# Calculated mean nearest-neighbour distance, energy above the bulk and ionisation energy of sheets that contain gallium

Calculations with PBE+D3(BJ) in VASP give the mean nearest-neighbour distance, energy above the bulk and ionisation energy of 11 sheets that contain gallium, collected in the table.

```
crystal             form  mean nearest-neighbour distance (Å)  energy above the bulk (J/m²)  ionisation energy (eV)
AlGaCl6         2 layers                                 2.34                           0.2                    7.84
LiGaCl4         3 layers                                 2.38                           0.2                    7.77
ScGaS3      single layer                                 2.34                           0.5                    6.84
GaSBr       single layer                                 2.46                           0.3                    6.35
GaIn3Se3S   single layer                                 2.54                           0.3                    6.02
Ga2InSe2S   single layer                                 2.44                           0.3                    5.88
GaIn2Se2S       2 layers                                 2.53                           0.3                    5.74
Ga2In2TeS3  single layer                                 2.46                           0.3                    5.41
Ta2GaBiSe8      2 layers                                 2.49                           0.4                    5.41
GaSe            4 layers                                 2.46                           0.3                    5.17
Ga5InTe6        2 layers                                 2.59                           0.3                    4.89
```

At the extremes of ionisation energy lie AlGaCl6, with 7.84 eV, and Ga5InTe6, with 4.89 eV. In most cases, the mean nearest-neighbour distance is smaller where the ionisation energy is higher.

The trend does not hold for GaIn3Se3S and GaSe. Although the ionisation energy of GaIn3Se3S is higher (6.02 eV versus 5.17 eV), its mean nearest-neighbour distance, 2.54 Å, is larger than that of GaSe, 2.46 Å. The comparison of GaSBr with Ga2InSe2S shows the same kind of deviation, as GaSBr has a higher ionisation energy, 6.35 eV compared with 5.88 eV, and nevertheless a larger mean nearest-neighbour distance, 2.46 Å compared with 2.44 Å.